## Table of density of states near the Fermi level and maximum atomic spin moment for point defects in crystals that contain iron

For 6 point defects in crystals that contain iron, the table gives the density of states near the Fermi level and maximum atomic spin moment as calculated with revTPSS in VASP. The geometries used here were relaxed with PBE beforehand.

```
crystal    crystal structure                        defect  DOS within 0.4 eV of the Fermi level (states/eV per atom)  max. spin moment of an atom (μB)
Li2FeTe2               P-4m2                         25% W                                                       0.47                             3.218
Fe3Co2Ni              P4/mmm    Au-doped, cell of 24 atoms                                                       0.79                             2.798
FeRh               CsCl type                        25% Mn                                                       0.74                             3.797
Fe2Co3Ni3              P-4m2                      16.7% Pd                                                       0.78                             2.891
Fe2As                 P4/nmm  As vacancy, cell of 23 atoms                                                       0.83                             2.692
Al2FeB6                 R-3m                        25% Ge                                                       0.22                             1.834
```

The maximum atomic spin moment ranges from 1.834 μB for Al2FeB6 with 25% Ge to 3.797 μB for FeRh with 25% Mn. Across these crystals, maximum atomic spin moment and density of states near the Fermi level do not follow each other in any clear way.